**Worked example: volumes per atom of crystals that contain oxygen**

Here are 16 crystals that contain oxygen together with their volumes per atom. These values are calculated, not measured: the method is PET-OMat-S, and the program is UPET. Unlike the other columns, the mean atomic mass was not calculated with the method above but worked out from the formula. Keep in mind that some of these crystals exist only on paper, and calculations of this kind cannot tell us whether all of them can be made.

```
crystal	structure	volume per atom (Å³)	mean atomic mass (u)
CsClO4	F-43m	22.068	39
Ta2CoO6	P4_2/mnm	11.792	57
HfTiO4	P-42_1m	11.693	48
Ti3GeO8	P2/m	10.476	29
PbSbClO2	Cmcm	19.608	79
SrSn2PbO6	P-6m2	15.758	63
Ca2SnO4	Pbam	13.482	38
SrCoNO2	P4/mmm	11.656	39
NaNiO2	P2_1/c	10.210	28
MoSnO5	Pmn2_1	14.446	42
AlGaFe4O8	F-43m	10.571	32
EuGaO3	C2/m	14.380	54
SiO2	fluorite	8.034	20
GaAgO2	R3m	12.147	52
CaBe3O4	I-42m	8.978	16
CaCdO2	P4/mmm	13.899	46
```

The largest volume per atom in the table belongs to CsClO4 (22.068 Å³). The smallest belongs to SiO2 (8.034 Å³). As a rule, volume per atom and mean atomic mass move together in this table. A larger volume per atom tends to come with a higher mean atomic mass, though not in every case. An exception appears with CsClO4 and Ta2CoO6. Although CsClO4 has the larger volume per atom (22.068 Å³ against 11.792 Å³), its mean atomic mass of 39 u is lower than the 57 u of Ta2CoO6.